# Calculated values of change in volume per atom, distance to the site's neighbours and maximum gap near the Fermi level for bismuth-doped crystals that contain carbon

Using GPAW 26.7.0, we computed the change in volume per atom, distance to the site's neighbours and maximum gap near the Fermi level of 6 bismuth-doped crystals that contain carbon at the PBEsol level. The results are listed in the table.

| crystal | crystal structure | defect | change in volume (%) | mean distance to neighbours (Å) | max. gap near the Fermi level (eV) |
|---|---|---|---|---|---|
| Si3Sn2C5 | R3m | Bi-doped, cell of 30 atoms | 3.820 | 2.30 | 0.3 |
| Si4SnC5 | P3m1 | Bi-doped, cell of 40 atoms | 1.063 | 2.21 | 0.6 |
| SiSnC2 | P3m1 | Bi-doped, cell of 36 atoms | 1.031 | 2.22 | 0.7 |
| TiSiC2 | P3m1 | Bi-doped, cell of 36 atoms | 2.194 | 2.22 | 0.8 |
| GeC | P6_3mc | Bi-doped, −2% biaxial strain in the (0001) plane, cell of 32 atoms | 1.861 | 2.18 | 1.0 |
| SiC | zinc blende | Bi-doped, cell of 32 atoms | 3.509 | 2.16 | 1.3 |

The largest maximum gap near the Fermi level in the table belongs to Bi-doped SiC (1.3 eV) and the smallest maximum gap near the Fermi level to Bi-doped Si3Sn2C5 (0.3 eV). A larger distance to the site's neighbours is, for most of the crystals, accompanied by a smaller maximum gap near the Fermi level. This trend is not without exceptions. Bi-doped TiSiC2 has a larger distance to the site's neighbours than Bi-doped Si4SnC5 (2.22 Å against 2.21 Å), yet its maximum gap near the Fermi level is larger (0.8 eV against 0.6 eV). A mean maximum gap near the Fermi level of 0.5 eV is found for the 3 crystals that contain tin, and one of 1.0 eV for all others.